Calculated values of distance to the site's neighbours and change in volume per atom are tabulated for 14 point defects in crystals that contain zirconium. The method is PET-MAD-S 1.6 and the program UPET 0.3.1.

| crystal | crystal structure | defect | mean distance to neighbours (Å) | change in volume (%) |
|---|---|---|---|---|
| Zr6CuBi2 | P-62m | 16.7% Hf | 3.21 | -0.7 |
| ZrWCS | P-6m2 | Br-doped, cell of 32 atoms | 2.80 | 1.0 |
| ZrSiS | P4/nmm | Cl-doped, cell of 24 atoms | 2.78 | 0.6 |
| ZrZn4As2P2 | P4/mmm | 12.5% Ge | 2.56 | -0.4 |
| Zr3NbC4 | R-3m | S-doped, cell of 32 atoms | 2.49 | 2.1 |
| BaZrO3 | I4/mcm | 8.33% Cl | 2.46 | 5.5 |
| ZrTiC2 | R-3m | Y-doped, cell of 28 atoms | 2.40 | 1.4 |
| ZrHf6C7 | R-3m | 16.7% Sc | 2.37 | 0.4 |
| ZrHf3Mo2N6 | R3 | Na-doped, cell of 48 atoms | 2.34 | -0.4 |
| ZrNbC2 | R-3m | 25% Sc | 2.32 | -0.5 |
| Zr7HfN8 | C2/m | 12.5% C | 2.28 | 1.0 |
| Zr2Al4C5 | R-3m | 25% In | 2.27 | 5.8 |
| Zr2HfTiN4 | P2/m | 25% W, +1.2% biaxial strain in the (001) plane | 2.26 | -1.4 |
| ZrTa4C5 | R-3m | 5% B | 2.24 | 0.3 |

The extremes of distance to the site's neighbours are Zr6CuBi2 with 16.7% Hf with 3.21 Å and ZrTa4C5 with 5% B with 2.24 Å. In this table the change in volume per atom and the distance to the site's neighbours show no clear relation. Averaged over the 3 crystals that contain nitrogen, the distance to the site's neighbours is 2.29 Å, against 2.54 Å for the rest.